A table of crystals of space group P3m1 with their minimum direct gap, volume per atom and density

We calculated the minimum direct gap, volume per atom and density for 10 crystals of space group P3m1 with r2SCAN in GPAW 26.7.0. The results are given in the table. The mean atomic mass needed no calculation of the kind described above, since it followed from the formula alone.

| crystal | minimum direct gap (eV) | volume per atom (Å³) | density (g/cm³) | mean atomic mass (u) |
|---|---|---|---|---|
| Ga3SbP2 | 0.19 | 23.10 | 4.706 | 65.5 |
| HgPbSe2 | 0.89 | 34.33 | 6.842 | 141.4 |
| HgPtS2 | 1.01 | 23.81 | 8.018 | 114.9 |
| BeCdSeS | 1.56 | 21.02 | 4.590 | 58.1 |
| Pb4TeSeS2 | 1.62 | 37.17 | 6.140 | 137.4 |
| GaAlP2 | 2.05 | 20.59 | 3.199 | 39.7 |
| CaBeSeS | 2.27 | 23.37 | 2.844 | 40.0 |
| Mg2Zn2SeS3 | 2.45 | 21.85 | 3.369 | 44.3 |
| Al2GaP3 | 2.54 | 20.58 | 2.913 | 36.1 |
| GaAl3N4 | 3.93 | 10.77 | 3.984 | 25.8 |

As a rule, though not without exceptions, the crystals with the higher density were also those with the higher mean atomic mass. For GaAl3N4 compared with CaBeSeS, the tendency was reversed. The density was 3.984 g/cm³ against 2.844 g/cm³, while the mean atomic mass was 25.8 u against 40.0 u, so GaAl3N4 had the higher density and still the lower mean atomic mass.

The crystal CaBeSeS was the less dense of the two, although its atoms were heavier than those of GaAl3N4. The reason was that they took up more room: the volume per atom was 23.37 Å³ against 10.77 Å³. Since density is the mean atomic mass divided by the volume per atom, the extra volume more than offset the extra mass. In this set, the density ranged from 2.844 g/cm³ for CaBeSeS to 8.018 g/cm³ for HgPtS2.